In this experiment the volume per atom and maximum atomic spin moment of 10 crystals of space group I-43m that contain cobalt were computed with PBE, and VASP was used for all runs. The table collects the results. Measured volumes are usually slightly smaller than those from PBE, and measured densities correspondingly slightly higher.

```
crystal     volume per atom (Å³)  max. spin moment of an atom (μB)
Sr3Al4Co4                  19.93                              0.24
Na3Co4Ge4                  17.11                              0.00
Sr3Ga4Co4                  19.69                              0.44
Al8Fe3Co2                  13.07                              1.78
Zn3Co8Au2                  12.79                              1.69
La6Co6As17                 20.82                              0.00
Na3CoO3                    15.83                              2.67
Zn8Co2Pd3                  14.03                              0.63
Na3Co4Si4                  15.89                              0.00
Mn24AlCo4                  10.99                              1.03
```

The maximum atomic spin moment and the volume per atom move mostly in opposite directions: a larger maximum atomic spin moment usually goes with a smaller volume per atom. The maximum atomic spin moment of Na3CoO3 is larger than that of Mn24AlCo4, 2.67 μB compared with 1.03 μB, and still its volume per atom is larger: 15.83 Å³ for Na3CoO3, 10.99 Å³ for Mn24AlCo4. No crystal here exceeds La6Co6As17 in volume per atom, which reaches 20.82 Å³, and none falls below Mn24AlCo4, which comes to 10.99 Å³.